For 11 crystals of space group I4/mmm, the volume per atom and maximum zone-centre phonon frequency without LO shift given here were computed with EAM, using LAMMPS 22 Jul 2025. The mean atomic mass needs no calculation of this kind, since it is fixed by the formula of each crystal.

```
crystal   volume per atom (Å³)  mean atomic mass (u)  max. phonon at Γ, no LO shift (cm⁻¹)
Fe3Pd2                    12.7                    76                                   270
Pd2Pt3                    14.8                   160                                   193
CoCu2                     11.6                    62                                   250
Al6CuPt2                  16.9                    68                                   291
CuPd2                     13.9                    92                                   208
Al2Pt                     15.7                    83                                   286
CuAu2                     15.3                   152                                   177
AgW4                      16.4                   169                                   199
W2Mo                      15.9                   155                                   234
Co3Ag                     12.9                    71                                   261
FeNi2Pd                   12.2                    70                                   270
```

Of the crystals in the table, Al6CuPt2 has the highest maximum zone-centre phonon frequency without LO shift, at 291 cm⁻¹, and CuAu2 has the lowest, at 177 cm⁻¹. Sorting the table by mean atomic mass shows the maximum zone-centre phonon frequency without LO shift changing in the opposite direction in most cases, if not in all.

Not every pair follows it, however. For Al2Pt the mean atomic mass is 83 u and for CoCu2 it is 62 u, so Al2Pt has the higher mean atomic mass, but its maximum zone-centre phonon frequency without LO shift of 286 cm⁻¹ is higher than the 250 cm⁻¹ found for CoCu2. Although CuAu2 and W2Mo are almost equal in mean atomic mass (152 u and 155 u), they differ markedly in maximum zone-centre phonon frequency without LO shift (177 cm⁻¹ and 234 cm⁻¹).